The table below lists the minimum direct gap, volume per atom and density of 10 crystals of space group P3m1, calculated with r2SCAN in the unnamed code. The mean atomic mass is taken from the formula of each crystal, not from the calculations.

| crystal | minimum direct gap (eV) | mean atomic mass (u) | volume per atom (Å³) | density (g/cm³) |
|---|---|---|---|---|
| Ga2InBN4 | 1.264 | 40.14 | 11.037 | 6.039 |
| AlGaIn2N4 | 1.006 | 47.80 | 13.185 | 6.019 |
| Zn2Pb2TeSe2S | 1.481 | 107.85 | 30.380 | 5.895 |
| TiZnN2 | 1.621 | 35.32 | 10.579 | 5.543 |
| CuAgBr2 | 0.736 | 82.81 | 25.940 | 5.301 |
| Ga6As5P | 1.049 | 68.66 | 22.314 | 5.109 |
| Al2InN3 | 1.593 | 35.13 | 12.057 | 4.839 |
| Al3Sb2As | 0.710 | 66.56 | 27.226 | 4.060 |
| Si5GeC6 | 3.518 | 23.76 | 10.589 | 3.726 |
| Al2GaP3 | 2.528 | 36.10 | 20.462 | 2.930 |

At 30.380 Å³, the volume per atom of Zn2Pb2TeSe2S is the largest listed here. The smallest value, 10.579 Å³, is that of TiZnN2. As a rule, though with some exceptions, the crystals with the larger volumes per atom also have the higher mean atomic masses. Not every pair follows the pattern. For Al2InN3 and Ga2InBN4, the volumes per atom are 12.057 Å³ and 11.037 Å³, so Al2InN3 has the larger volume per atom, yet the mean atomic masses are 35.13 u and 40.14 u, and the mean atomic mass of Al2InN3 is the lower one. Averaged over the 4 crystals that contain nitrogen, the volume per atom is 11.715 Å³, compared with 22.819 Å³ for the rest.